## Calculated bulk modulus and transverse speed of sound of crystals of three elements

Using PBEsol as implemented in Quantum ESPRESSO, we computed the bulk modulus and transverse speed of sound of 13 crystals of three elements. The table below summarizes these values. The column for mean atomic mass is derived from each formula and does not depend on the calculations.

| crystal | bulk modulus (GPa) | transverse speed of sound (km/s) | mean atomic mass (u) |
|---|---|---|---|
| CsPbI3 (cubic perovskite) | 17.4 | 1.234 | 144 |
| MgHgTe2 (P-4m2) | 38.8 | 1.459 | 120 |
| K2NiCl4 (P4/mmm) | 14.8 | 1.940 | 40 |
| In3As2P (I-4m2) | 59.2 | 2.286 | 88 |
| GeSnS2 (Cm) | 49.3 | 2.458 | 64 |
| BaRh2P2 (I4/mmm) | 96.9 | 2.752 | 81 |
| Ca3GeSe4 (Pm-3m) | 54.1 | 2.796 | 64 |
| Si2GeSn (Pmm2) | 70.9 | 3.208 | 62 |
| Ga3P2N (P3m1) | 98.8 | 3.366 | 48 |
| LaCu2Si2 (Fmmm) | 121.3 | 3.432 | 64 |
| YScS2 (P4/mmm) | 105.3 | 3.449 | 49 |
| InAlN2 (P-4m2) | 166.8 | 3.769 | 42 |
| LiTaO3 (P6_322) | 191.6 | 3.848 | 47 |

The highest bulk modulus in the table belongs to LiTaO3 (191.6 GPa), and the lowest belongs to K2NiCl4 (14.8 GPa). The bulk modulus and the transverse speed of sound largely move together, so a higher bulk modulus mostly comes with a higher transverse speed of sound. Compare CsPbI3 with K2NiCl4. The bulk modulus is higher for CsPbI3 (17.4 GPa against 14.8 GPa), but the transverse speed of sound of CsPbI3 is lower (1.234 km/s against 1.940 km/s).